**Longitudinal speed of sound, Poisson's ratio, shear modulus and Fermi velocity for crystals that contain osmium**

Here is what I got for 6 crystals that contain osmium. The table lists their longitudinal speed of sound, Poisson's ratio, shear modulus and Fermi velocity, all calculated with PBE in VASP.

| crystal | longitudinal speed of sound (km/s) | Poisson's ratio | shear modulus (GPa) | mean Fermi velocity (×10⁵ m/s) |
|---|---|---|---|---|
| OsO3 (ReO3 type) | 7.25 | 0.29 | 116 | 6.8 |
| Ta2OsMo (Heusler) | 5.21 | 0.28 | 134 | 5.2 |
| Ta2OsW (Heusler) | 4.94 | 0.29 | 133 | 4.6 |
| Ta2VOs (Heusler) | 4.90 | 0.33 | 97 | 4.5 |
| Pt2Os (Immm) | 4.71 | 0.31 | 130 | 3.4 |
| Zr2CuOs (P4/mmm) | 4.75 | 0.33 | 58 | 3.2 |

In general, the longitudinal speed of sound and the Fermi velocity go up together here. Where the longitudinal speed of sound is higher, the Fermi velocity tends to be higher too. I'd point to Zr2CuOs and Pt2Os as one exception. The longitudinal speed of sound is 4.75 km/s for Zr2CuOs and 4.71 km/s for Pt2Os, while the Fermi velocity is 3.2 ×10⁵ m/s for Zr2CuOs and 3.4 ×10⁵ m/s for Pt2Os, so the Fermi velocity of Zr2CuOs is lower despite its higher longitudinal speed of sound. I get the highest Fermi velocity for OsO3, 6.8 ×10⁵ m/s, and the lowest Fermi velocity for Zr2CuOs, 3.2 ×10⁵ m/s.